We report bulk modulus and minimum optical phonon frequency of 6 crystals that contain arsenic, all computed with MACE-MPA-0 using MACE 0.3.16.

```json
[
  {"crystal": "NaScMn4As4", "structure": "C2/m", "bulk modulus (GPa)": 67.7, "min. optical phonon at Γ (cm⁻¹)": -47.47},
  {"crystal": "In5Sb2As2P", "structure": "Cm", "bulk modulus (GPa)": 47.4, "min. optical phonon at Γ (cm⁻¹)": 37.60},
  {"crystal": "AlBSbAs", "structure": "Pmm2", "bulk modulus (GPa)": 79.1, "min. optical phonon at Γ (cm⁻¹)": 85.16},
  {"crystal": "Zr5As3C2", "structure": "R-3m", "bulk modulus (GPa)": 150.8, "min. optical phonon at Γ (cm⁻¹)": 76.01},
  {"crystal": "TaNbAsP", "structure": "P3m1", "bulk modulus (GPa)": 184.4, "min. optical phonon at Γ (cm⁻¹)": 117.31},
  {"crystal": "AlGa7As7P", "structure": "Cm", "bulk modulus (GPa)": 71.6, "min. optical phonon at Γ (cm⁻¹)": 51.21}
]
```

Where the bulk modulus is higher, the minimum optical phonon frequency is usually higher too. One departure: NaScMn4As4 exceeds In5Sb2As2P in bulk modulus (67.7 GPa against 47.4 GPa), while its minimum optical phonon frequency of -47.47 cm⁻¹ is lower than the 37.60 cm⁻¹ of In5Sb2As2P. Among these crystals, TaNbAsP shows the highest minimum optical phonon frequency and NaScMn4As4 the lowest, with 117.31 cm⁻¹ and -47.47 cm⁻¹.

Negative entries in the phonon table denote imaginary frequencies and indicate that the structure is unstable in this form.